For 14 crystals of three elements, degree of spin polarisation near the Fermi level and maximum atomic spin moment were calculated with RPBE using GPAW and are tabulated below. Before these calculations, each structure was relaxed with PBEsol. The mean atomic mass is not calculated but follows from the formula.

| crystal | structure | degree of spin polarisation (%) | max. spin moment of an atom (μB) | mean atomic mass (u) |
|---|---|---|---|---|
| Fe2Co3Ni3 | R-3m | 77.04 | 2.658 | 58.1 |
| MnReS4 | P2/m | 15.68 | 0.923 | 61.6 |
| FeCoB2 | Pmn2_1 | 68.60 | 1.167 | 34.1 |
| NaNiO2 | R-3m | 100.00 | 0.786 | 28.4 |
| ZnCo2Sn | P4/mmm | 19.62 | 0.274 | 75.5 |
| Mn3Rh3Sn2 | P4mm | 2.50 | 2.951 | 88.9 |
| TaVSe5 | I4mm | 14.31 | 0.474 | 89.5 |
| BaMnAu2 | P4/mmm | 42.94 | 3.934 | 146.6 |
| CoNi2Pd3 | Amm2 | 78.84 | 2.026 | 82.6 |
| CrAs2O6 | P-31m | 9.97 | 2.696 | 33.1 |
| CoPb2N2 | I4/mmm | 27.81 | 1.709 | 100.3 |
| CoPd3Ge2 | Amm2 | 50.57 | 1.503 | 87.2 |
| LaFeO3 | cubic perovskite | 63.84 | 2.444 | 48.6 |
| MnRu2Si | Heusler | 95.81 | 2.822 | 71.3 |

Of all entries, BaMnAu2 has the largest maximum atomic spin moment and ZnCo2Sn the smallest maximum atomic spin moment, at 3.934 μB and 0.274 μB. Across the table, mean atomic mass and maximum atomic spin moment vary without a clear relation. For the 4 crystals that contain manganese, the maximum atomic spin moment averages 2.658 μB. The remaining crystals average 1.574 μB.